We calculated the minimum direct gap, electron affinity and ionisation energy of 7 films with (11-20) faces. The calculations used r2SCAN+rVV10 and were run in VASP. All structures come from an earlier relaxation with PBEsol.

| crystal | crystal structure | film | minimum direct gap (eV) | electron affinity (eV) | ionisation energy (eV) |
|---|---|---|---|---|---|
| AlGaInAs3(11-20) | P3m1 | 6.2 Å | 0.8 | 4.79 | 5.3 |
| MgSnN2(11-20) | R3m | 5.1 Å | 0.5 | 4.78 | 5.1 |
| NiTeSe(11-20) | P3m1 | 3.7 Å | 0.7 | 4.31 | 4.5 |
| HgTe(11-20) | wurtzite | 11.5 Å | 0.9 | 4.29 | 5.1 |
| GeSnTeSe(11-20) | R3m | 8.4 Å | 0.8 | 4.05 | 4.8 |
| GaInSb2(11-20) | P3m1 | 8.9 Å | 1.4 | 3.86 | 5.0 |
| Ge3Sn(11-20) | R3m | 4.2 Å, H-capped | 2.2 | 3.13 | 5.1 |

Ge3Sn(11-20) has the largest minimum direct gap in the table, 2.2 eV. MgSnN2(11-20) has the smallest, 0.5 eV. As a tendency, the minimum direct gap is smaller in crystals whose electron affinity is larger. AlGaInAs3(11-20) and NiTeSe(11-20) break the tendency. With 4.79 eV, AlGaInAs3(11-20) has a larger electron affinity than NiTeSe(11-20), which has 4.31 eV. Yet the minimum direct gap of AlGaInAs3(11-20), 0.8 eV, is larger than that of NiTeSe(11-20), 0.7 eV.